**A table of lithium interstitials with their defect formation energy and maximum shift of a host atom**

We calculated the defect formation energy and maximum shift of a host atom of 19 lithium interstitials with SevenNet-l3i5 in SevenNet, and the table collects the results.

| crystal | crystal structure | defect | defect formation energy (eV) | max. shift of a host atom (Å) |
|---|---|---|---|---|
| SrZrTeO6 | P312 | Li interstitial, cell of 28 atoms | −1.555 | 0.13 |
| Li2TaNbO6 | R3 | Li interstitial, cell of 41 atoms | −1.279 | 0.43 |
| Ge2N2O | Cmc2_1 | Li interstitial, cell of 31 atoms | −1.213 | 0.26 |
| Ga2InBi3 | P3m1 | Li interstitial, cell of 25 atoms | −0.636 | 0.20 |
| KNbO3 | Amm2 | Li interstitial, cell of 31 atoms | −0.573 | 0.36 |
| YNbO4 | P2_1 | Li interstitial, cell of 25 atoms | −0.554 | 0.20 |
| GeO2 | P4_2/mnm | Li interstitial, cell of 25 atoms | −0.418 | 0.18 |
| Na5LiF6 | P-3m1 | Li interstitial, cell of 37 atoms | −0.411 | 1.10 |
| Ga2In6As7P | Pm | Li interstitial, cell of 33 atoms | −0.407 | 0.11 |
| GaAs | zinc blende | Li interstitial, cell of 33 atoms | −0.325 | 0.07 |
| Si3Ge5 | P3m1 | Li interstitial, cell of 33 atoms | −0.317 | 0.04 |
| SiGe3 | R-3m | Li interstitial, cell of 33 atoms | −0.175 | 0.10 |
| Si3Ge2 | R3m | Li interstitial, cell of 41 atoms | −0.108 | 0.10 |
| BaZnPF | P4/nmm | Li interstitial, cell of 33 atoms | −0.069 | 0.41 |
| LaTaO4 | C2/c | Li interstitial, cell of 25 atoms | 0.787 | 0.21 |
| LiMgN | Imm2 | Li interstitial, −2.4% biaxial strain in the (110) plane, cell of 25 atoms | 1.435 | 0.13 |
| Sc4AlN5 | R-3m | Li interstitial, cell of 41 atoms | 1.788 | 0.26 |
| LiCl | Immm | Li interstitial, +1.6% biaxial strain in the (110) plane, cell of 33 atoms | 3.562 | 0.41 |
| MgO | R-3m | Li interstitial, −2.4% biaxial strain in the (111) plane, cell of 33 atoms | 4.391 | 0.23 |

The maximum shift of a host atom and the defect formation energy vary here without a clear connection. Of the crystals listed, 4 contain lithium. Their mean maximum shift of a host atom is 0.52 Å, compared with 0.19 Å for the others.

Defect energies are given for neutral defects, with atoms exchanged with the pure elements.